Values of shear modulus, band gap and bulk modulus across crystals of three elements

Calculations with PBE+D4 in CP2K 2026.2 give the shear modulus, band gap and bulk modulus of 8 crystals of three elements, collected in the table.

| crystal | shear modulus (GPa) | band gap (eV) | bulk modulus (GPa) |
|---|---|---|---|
| GaInN2 (P3m1) | 69 | 0.261 | 147.2 |
| ZnHgS2 (P-4m2) | 21 | 0.516 | 66.2 |
| Al2SbAs (R3m) | 35 | 0.517 | 61.5 |
| Al2SbP (P-4m2) | 38 | 0.626 | 67.6 |
| Al4BiSb3 (P-4m2) | 29 | 1.013 | 51.3 |
| Al3AsP2 (Imm2) | 46 | 1.506 | 83.0 |
| Cs3RbH4 (Pm-3m) | 8 | 1.804 | 10.4 |
| CaCdCl4 (P2/m) | 10 | 3.720 | 19.6 |

A larger band gap mostly goes with a lower bulk modulus. The trend does not hold for Al3AsP2 and Al2SbAs. Although the band gap of Al3AsP2 is larger (1.506 eV versus 0.517 eV), its bulk modulus, 83.0 GPa, is higher than that of Al2SbAs, 61.5 GPa.